For 17 point defects in crystals that contain selenium we calculated the distance to the site's neighbours, maximum gap near the Fermi level and change in volume per atom with PBE+D3(BJ) in GPAW, and the results are in the table below.

| crystal | crystal structure | defect | mean distance to neighbours (Å) | max. gap near the Fermi level (eV) | change in volume (%) |
|---|---|---|---|---|---|
| AlAsSe2S2 | P-4 | Ge-doped, cell of 24 atoms | 2.321 | 1.06 | -2.02 |
| WMoSeS3 | Pm | P-doped, cell of 24 atoms | 2.409 | 0.44 | -1.67 |
| In2SeS | P-6m2 | 25% Zn | 2.410 | 0.48 | -5.33 |
| SnSeS | Cm | Al-doped, cell of 24 atoms | 2.501 | 0.52 | -4.44 |
| InSe | R3m | Zn-doped, cell of 28 atoms | 2.516 | 0.21 | -1.99 |
| Mo2TeSe3 | Pmm2 | 8.33% As | 2.535 | 0.29 | -1.51 |
| Mo4SeS7 | Pm | 14.3% As | 2.539 | 0.36 | -0.01 |
| WMoSe3S | P3m1 | 16.7% Nb | 2.555 | 0.50 | 0.20 |
| Ga4Se3S | P3m1 | Hg-doped, cell of 48 atoms | 2.582 | 0.53 | 0.10 |
| Ga3InSe3S | P3m1 | 16.7% Hg | 2.670 | 0.20 | -0.02 |
| WSeS | R3m | Te-doped, cell of 36 atoms | 2.692 | 0.84 | 2.25 |
| Hf5Se4S6 | P3m1 | Bi-doped, cell of 45 atoms | 2.728 | 0.21 | 1.00 |
| W2Se3S | Pmn2_1 | 8.33% Sb | 2.747 | 0.72 | 0.85 |
| W2TeSe3 | P3m1 | Bi-doped, cell of 24 atoms | 2.769 | 0.32 | 5.08 |
| Ga2TeSe | R3m | I-doped, −1% biaxial strain in the (0001) plane, cell of 28 atoms | 2.791 | 0.43 | 0.15 |
| Ga6In2TeSe7 | P3m1 | 5.56% Sn | 2.793 | 0.36 | 0.54 |
| W3MoTe4Se4 | Pmm2 | Bi-doped, cell of 24 atoms | 2.865 | 0.56 | 0.26 |

The largest distance to the site's neighbours in the table belongs to Bi-doped W3MoTe4Se4 (2.865 Å), the smallest distance to the site's neighbours to Ge-doped AlAsSe2S2 (2.321 Å). On the whole, the change in volume per atom and the distance to the site's neighbours go up together: a larger change in volume per atom tends to come with a larger distance to the site's neighbours. Te-doped WSeS and I-doped Ga2TeSe do not follow this. The change in volume per atom of Te-doped WSeS is larger (2.25 % versus 0.15 %), but its distance to the site's neighbours of 2.692 Å is smaller than the 2.791 Å of I-doped Ga2TeSe. Averaged over the 5 crystals that contain tellurium, the distance to the site's neighbours is 2.751 Å. For the rest it is 2.556 Å.